For 12 crystals of space group P2/m that contain oxygen we have calculated the band gaps with r2SCAN, using GPAW 26.7.0, and the results are collected in the following table. The mean atomic mass in the table is not a result of the calculations. It follows directly from the formula.

| crystal | band gap (eV) | mean atomic mass (u) |
|---|---|---|
| Hf3GeO8 | 3.15 | 61 |
| Hf3TiO8 | 2.74 | 59 |
| HfTiW2O8 | 0.00 | 60 |
| SiGe3O8 | 3.02 | 31 |
| Ti3NbO8 | 0.00 | 30 |
| Ru3WO8 | 0.00 | 51 |
| ZrHf3O8 | 4.30 | 63 |
| Co2CuPtO4 | 0.00 | 55 |
| Nb3WO8 | 0.00 | 49 |
| TiSi3O8 | 1.61 | 22 |
| NbVO5 | 1.44 | 32 |
| TiCu3O4 | 0.41 | 38 |

For Hf3TiO8 the mean atomic mass is 59 u, for HfTiW2O8 it is 60 u, hardly different. The band gap of the two, 2.74 eV and 0.00 eV, differs clearly. One looks in vain here for a clear link between the mean atomic mass and the band gap. The 3 crystals that contain tungsten have a mean band gap of 0.00 eV, the others one of 1.85 eV.